## Defect formation energy and density of states near the Fermi level, point defects in crystals that contain selenium

Listed here are 15 point defects in crystals that contain selenium and their defect formation energy and density of states near the Fermi level, each value calculated by VASP with r2SCAN+D3(BJ).

| crystal | crystal structure | defect | defect formation energy (eV) | DOS within 0.4 eV of the Fermi level (states/eV per atom) |
|---|---|---|---|---|
| TaSn2Se4S2 | P3m1 | Se-on-S antisite (next to 3 Sn), cell of 36 atoms | 0.2 | 0.24 |
| HfTaSe4 | P-3m1 | Hf vacancy, cell of 23 atoms | 7.4 | 0.59 |
| TiMoTe2Se2 | P3m1 | Te-on-Se antisite (next to 3 Mo), cell of 24 atoms | 0.5 | 0.33 |
| NbSe2 | P6_3/mmc | O interstitial, cell of 25 atoms | -1.3 | 0.47 |
| Hf4TiSe8S2 | P3m1 | Se vacancy (site 3 of 8), cell of 44 atoms | 4.1 | 0.21 |
| ZrTaSn2Se8 | P2/m | Zr interstitial, cell of 37 atoms | -2.6 | 0.31 |
| NbSnSe4 | P-3m1 | Se vacancy (next to 3 Sn), cell of 23 atoms | 1.6 | 0.37 |
| NbW3Se6S2 | P3m1 | Se vacancy (site 5 of 6), cell of 35 atoms | 3.5 | 0.24 |
| ZrSnSe4 | P2/m | Se-on-Sn antisite, cell of 24 atoms | 1.8 | 0.11 |
| ZrHfTe2Se2 | P-3m1 | Se vacancy, cell of 23 atoms | 4.2 | 0.45 |
| Hf2TeSe2S | Pm | Hf vacancy (next to 2 S, 3 Se and 1 Te), cell of 23 atoms | 7.0 | 0.30 |
| NbWSe4 | P-6m2 | Se vacancy (next to 3 Nb), cell of 23 atoms | 2.5 | 0.22 |
| TaWSe3S | P3m1 | Se vacancy (site 2 of 3), cell of 23 atoms | 3.7 | 0.40 |
| Mo2Te3Se | P2_1/m | Se vacancy, cell of 23 atoms | 3.6 | 0.37 |
| ZrHfTeSe3 | P3m1 | Hf vacancy, cell of 23 atoms | 5.2 | 0.19 |

Sorting by density of states near the Fermi level gives no clear trend in defect formation energy. Mean defect formation energy: 5.6 eV for the 5 crystals that contain hafnium, 1.4 eV for the others. Neutral defects only. Energies assume exchange of atoms with the pure elements.